Using VASP 6.6.1 at the r2SCAN level, the minimum direct gaps were obtained for 12 crystals that contain hydrogen. They are listed below. All structures were first relaxed using PBE. The mean atomic mass is not a calculated result. It follows from the formula.

\begin{tabular}{lrrr}
\hline
crystal & structure & mean atomic mass (u) & minimum direct gap (eV) \\
\hline
CsH & CsCl type & 66.96 & 3.161 \\
AlTlH4 & P4/mmm & 39.23 & 3.371 \\
RbHO & P2\_1/m & 34.16 & 3.568 \\
CsAgH4SO5 & Cm & 29.74 & 3.766 \\
Na2HCl & P4/mbm & 20.61 & 3.893 \\
Rb2HCl & P4/mbm & 51.85 & 3.942 \\
YH3O3 & P6\_3/m & 19.99 & 4.310 \\
K2HCl & P4/mbm & 28.66 & 4.341 \\
Na3NbH6O7 & R3 & 16.47 & 5.378 \\
CsLiH4SO5 & Cm & 21.33 & 5.411 \\
H4NF & P6\_3mc & 6.17 & 6.785 \\
KBH4 & F-43m & 8.99 & 6.800 \\
\hline
\end{tabular}

The mean atomic mass tends to fall as the minimum direct gap rises. The tendency does not hold for Rb2HCl and RbHO. Although Rb2HCl has the larger minimum direct gap of the two (3.942 eV, 3.568 eV), its mean atomic mass of 51.85 u is higher than the 34.16 u of RbHO. Compare Na2HCl and Rb2HCl: the minimum direct gap is 3.893 eV and 3.942 eV, practically the same, but the mean atomic mass is 20.61 u and 51.85 u.